**Computed values of Fermi velocity, lattice parameter c and volume per atom for crystals of the WC type**

Listed below are 10 crystals of the WC type with their Fermi velocity, lattice parameter c and volume per atom, as computed with PBEsol in GPAW.

```
crystal  mean Fermi velocity (×10⁵ m/s)   c (Å)  volume per atom (Å³)
TiN                                2.76  2.6788                  9.58
HfN                                3.24  2.8867                 11.78
ZrN                                3.20  2.8862                 12.00
AlNi                               6.24  3.7863                 12.21
WS                                 5.95  3.4044                 14.09
NbRu                               4.04  4.3604                 15.32
NbAg                               5.47  4.9625                 16.98
SnP                               10.47  3.5417                 21.03
PbAs                               9.36  5.2598                 24.31
LaY                                2.76  5.8071                 32.81
```

The volume per atom ranges from 9.58 Å³ for TiN to 32.81 Å³ for LaY. In general, the volume per atom is larger where the lattice parameter c is larger. NbRu departs from this tendency: its lattice parameter c is larger than that of SnP (4.3604 Å against 3.5417 Å), yet its volume per atom is smaller (15.32 Å³ against 21.03 Å³).